# Calculated formation energy, minimum optical phonon frequency and elastic constant C44 for crystals of space group P3m1

The table lists the formation energy, minimum optical phonon frequency and elastic constant C44 of 10 crystals of space group P3m1, calculated with PET-MAD-S 1.6 in UPET.

```
crystal,formation energy (eV/atom),min. optical phonon at Γ (cm⁻¹),C44 (GPa)
Ga2InSbP2,-0.262,39.99,28.60
GeSn2Pb,0.125,21.96,16.19
AlIn3SbAs3,-0.333,33.83,22.26
CuPtIrRu,0.042,57.30,70.16
Cd3TeSeS,-0.690,29.98,13.38
Hg3TeSeS,-0.205,17.52,10.72
Al3Cu4Ag3,0.013,33.73,39.58
Zn3TeSeS,-0.778,47.57,26.02
Al3SbAsN,-0.318,34.82,27.32
BaHfS3,-1.832,68.40,37.39
```

At 70.16 GPa, the elastic constant C44 of CuPtIrRu is the highest in the table. That of Hg3TeSeS, at 10.72 GPa, is the lowest. Crystals with a higher minimum optical phonon frequency tend to have a higher elastic constant C44, though not in every case. Zn3TeSeS has a higher minimum optical phonon frequency than Al3Cu4Ag3 (47.57 cm⁻¹ against 33.73 cm⁻¹). Its elastic constant C44, at 26.02 GPa, is nevertheless lower than the 39.58 GPa of Al3Cu4Ag3. The series Zn3TeSeS 26.02 GPa, Cd3TeSeS 13.38 GPa, Hg3TeSeS 10.72 GPa changes a single element down its group, and the elastic constant C44 decreases throughout. A mean elastic constant C44 of 16.71 GPa holds for the 3 crystals that contain selenium, and one of 34.50 GPa for the others.